Below you will find elastic constant C33, Poisson's ratio and elastic constant C12 of 16 crystals that contain nickel. The numbers come from MACE-MPA-0 calculations run in MACE.

```
crystal              C33 (GPa)  Poisson's ratio  C12 (GPa)
CoNiCu2 (P4mm)          223.00           0.3036       69.8
MnFeNiPt (R3m)          276.63           0.3003       85.4
ZrInNi2 (P6_3/mmc)      236.62           0.3115      100.1
FeNiSb (P-62m)          163.75           0.4071      104.0
GaNi3Hg2 (P4/mmm)       144.52           0.3595      107.1
Cr3Fe3Ni2N2 (P-4m2)     417.87           0.2855      111.3
InNiCu (I4mm)           183.88           0.3887      113.1
Al4Ni3Pt (R3)           252.25           0.3050      114.0
Co2Ni3O5 (R-3m)         331.55           0.2689      117.9
Ni3IrSi8 (R-3m)         253.74           0.3816      132.6
CoNi4Si10 (R-3m)        265.66           0.3548      136.9
Ni6PtSn (P4/mmm)        256.29           0.3062      146.8
Ta2Ni3 (P4/nmm)         325.75           0.3131      159.4
Co2NiPt (P4/mmm)        328.16           0.2725      161.1
FeCoNiPt (P4/mmm)       325.79           0.2915      164.6
FeCoNi2 (P4/mmm)        302.94           0.2884      173.0
```

Sorting by Poisson's ratio mostly sorts by elastic constant C33 in reverse: crystals with a higher Poisson's ratio generally show a lower elastic constant C33. The trend breaks for CoNi4Si10 and CoNiCu2. With 0.3548 against 0.3036, the Poisson's ratio of CoNi4Si10 is higher, while its elastic constant C33 of 265.66 GPa is higher than the 223.00 GPa of CoNiCu2.

Another exception is Ta2Ni3 compared with Al4Ni3Pt. Ta2Ni3 has the higher Poisson's ratio (0.3131 against 0.3050), yet its elastic constant C33 of 325.75 GPa is higher than the 252.25 GPa of Al4Ni3Pt. If we split the table, the 6 crystals that contain cobalt come to 0.2966 on average for Poisson's ratio, and the remaining ones to 0.3358.